# Crystals that contain vanadium, calculated Poisson's ratio and shear modulus

For 10 crystals that contain vanadium, the Poisson's ratio and shear modulus were calculated with MACE-MPA-0. The calculations were run in MACE 0.3.16, and the results are collected in the table.

\begin{tabular}{lrrr}
\hline
crystal & structure & Poisson's ratio & shear modulus (GPa) \\
\hline
Zr3VN4 & Cmmm & 0.276 & 112.28 \\
V3MoSi2 & Fmm2 & 0.310 & 81.97 \\
HfTaVC2 & R3m & 0.311 & 95.46 \\
VRu3 & Cu3Au type & 0.312 & 112.55 \\
HfV2Si3C6 & P31m & 0.315 & 79.92 \\
Ta3V3N4 & P4mm & 0.317 & 110.82 \\
TaVCN & Cm & 0.339 & 108.40 \\
V13Cu3 & P4/mmm & 0.353 & 52.42 \\
HfVO4 & Pmc2\_1 & 0.403 & 23.21 \\
V3Mo & Cmcm & 0.410 & 40.30 \\
\hline
\end{tabular}

In general, the shear modulus is lower where the Poisson's ratio is higher. An exception is found for Ta3V3N4 and V3MoSi2: the Poisson's ratio of Ta3V3N4 is higher (0.317 against 0.310), yet its shear modulus is higher (110.82 GPa against 81.97 GPa). Likewise, TaVCN is found to have a higher Poisson's ratio than HfV2Si3C6 (0.339 and 0.315, respectively), yet a shear modulus that is higher (108.40 GPa and 79.92 GPa). A mean shear modulus of 110.50 GPa is found for the 3 crystals that contain nitrogen, compared with 69.40 GPa for the rest. Of all crystals in the table, HfVO4 has the lowest shear modulus (23.21 GPa) and VRu3 the highest (112.55 GPa).